Calculated band gap, mean nearest-neighbour distance and density of crystals of space group P6_3mc that contain sulfur

The following table contains calculated values of band gap, mean nearest-neighbour distance and density for 6 crystals of space group P6_3mc that contain sulfur. The calculations were carried out in GPAW 26.7.0 with PBEsol.

```
crystal,band gap (eV),mean nearest-neighbour distance (Å),density (g/cm³)
Li6ZnS4,2.89,2.37,2.223
Na6ZnS4,2.13,2.58,2.361
K6ZnS4,2.06,2.79,2.323
MgCd2S3,1.57,2.48,3.990
BeHgS2,0.78,2.20,5.886
CuS,0.00,2.23,4.662
```

The largest band gap in the table is found for Li6ZnS4 (2.89 eV), and the smallest band gap for CuS (0.00 eV). In general, the density tends to be lower where the band gap is larger. This is a tendency, not a strict rule.

The trend does not hold everywhere. Compared with K6ZnS4, Na6ZnS4 has a larger band gap (2.13 eV against 2.06 eV), but its density is higher (2.361 g/cm³ against 2.323 g/cm³). A single element is replaced by the next one down its group in the series Li6ZnS4 2.89 eV, Na6ZnS4 2.13 eV, K6ZnS4 2.06 eV. At each step, the band gap falls. Band gaps calculated with PBEsol are usually smaller than measured ones.